Crystals of the CdI2 type: electron mean free path at 300 K, elastic constant C33 and Young's modulus

The following data cover 8 crystals of the CdI2 type. Their electron mean free path at 300 K, elastic constant C33 and Young's modulus were calculated with r2SCAN, using the unnamed code.

| crystal | electron mean free path at 300 K (nm) | C33 (GPa) | Young's modulus (GPa) |
|---|---|---|---|
| TiW2 | 5.52 | 345.34 | 234 |
| TiMo2 | 4.80 | 259.19 | 189 |
| Nb2C | 12.97 | 446.01 | 271 |
| SrSi2 | 17.88 | 77.56 | 96 |
| Nb2Si | 8.00 | 263.86 | 124 |
| Hf2C | 6.08 | 292.55 | 173 |
| Ag2F | 15.86 | 214.33 | 60 |
| Li2F | 26.82 | 102.81 | 43 |

Where the Young's modulus is higher, the electron mean free path at 300 K is generally shorter. Nb2C is an exception: its Young's modulus is higher than that of TiMo2 (271 GPa against 189 GPa), yet its electron mean free path at 300 K is longer (12.97 nm against 4.80 nm). The longest electron mean free path at 300 K in the table belongs to Li2F, at 26.82 nm, and the shortest to TiMo2, at 4.80 nm.